Maximum gap near the Fermi level and maximum atomic spin moment of silicon vacancies

We calculated maximum gap near the Fermi level and maximum atomic spin moment for 6 silicon vacancies. All values come from LAK calculations carried out in VASP. Structural relaxation was carried out in advance with PBEsol, and the values were calculated for those structures.

| crystal | crystal structure | defect | max. gap near the Fermi level (eV) | max. spin moment of an atom (μB) |
|---|---|---|---|---|
| Li2SiO3 | Cmc2_1 | Si vacancy, cell of 35 atoms | 4.5 | 0.78 |
| Si3N4 | P6_3/m | Si vacancy, cell of 27 atoms | 3.9 | 0.74 |
| Si3GeO8 | P-4 | Si vacancy (site 2 of 2), cell of 23 atoms | 2.8 | 0.76 |
| Si2GeN4 | Cc | Si vacancy (site 2 of 2), cell of 27 atoms | 2.6 | 0.55 |
| SiGeN2O | Cm | Si vacancy, −2.25% biaxial strain in the (100) plane, cell of 29 atoms | 2.5 | 0.76 |
| Si2SnO6 | C2/c | Si vacancy, cell of 35 atoms | 1.8 | 1.11 |

The largest maximum atomic spin moment in the table belongs to the Si vacancy in Si2SnO6 (1.11 μB), the smallest to the Si vacancy in Si2GeN4 (0.55 μB). Knowing the maximum atomic spin moment of a crystal in this set says little about its maximum gap near the Fermi level. Averaged over the 3 crystals that contain nitrogen, the maximum atomic spin moment is 0.68 μB, while the remaining crystals average 0.88 μB.